### Calculated maximum atomic spin moment, work function and density of states near the Fermi level of sheets that contain cobalt

Calculated values of maximum atomic spin moment, work function and density of states near the Fermi level for 10 sheets that contain cobalt are collected in the table. The calculations used PBEsol in VASP.

| crystal | max. spin moment of an atom (μB) | work function (eV) | DOS within 0.2 eV of the Fermi level (states/eV per atom) |
|---|---|---|---|
| CoPd5Br2 | 2.3 | 5.0 | 1.217 |
| NbCoSe4 | 0.3 | 4.8 | 0.555 |
| CoNiO4 | 0.8 | 7.7 | 0.437 |
| CoBi2Te4 | 0.8 | 4.2 | 0.418 |
| CoPd5Cl2 | 2.3 | 5.4 | 1.192 |
| CoRuCl6 | 0.7 | 6.0 | 0.814 |
| CoI2 | 0.9 | 4.5 | 0.812 |
| CoO2 | 0.8 | 7.6 | 0.721 |
| CoPtBr4 | 2.2 | 4.9 | 1.191 |
| CoPd5I2 | 2.3 | 4.3 | 1.213 |

On average, the maximum atomic spin moment is 2.3 μB for the 3 crystals that contain palladium and 0.9 μB for the others. As a rule, a larger maximum atomic spin moment goes with a higher density of states near the Fermi level in this table. Compare CoNiO4 with CoRuCl6: CoNiO4 has the larger maximum atomic spin moment, 0.8 μB against 0.7 μB, and still its density of states near the Fermi level (0.437 states/eV per atom) is lower than that of CoRuCl6 (0.814 states/eV per atom).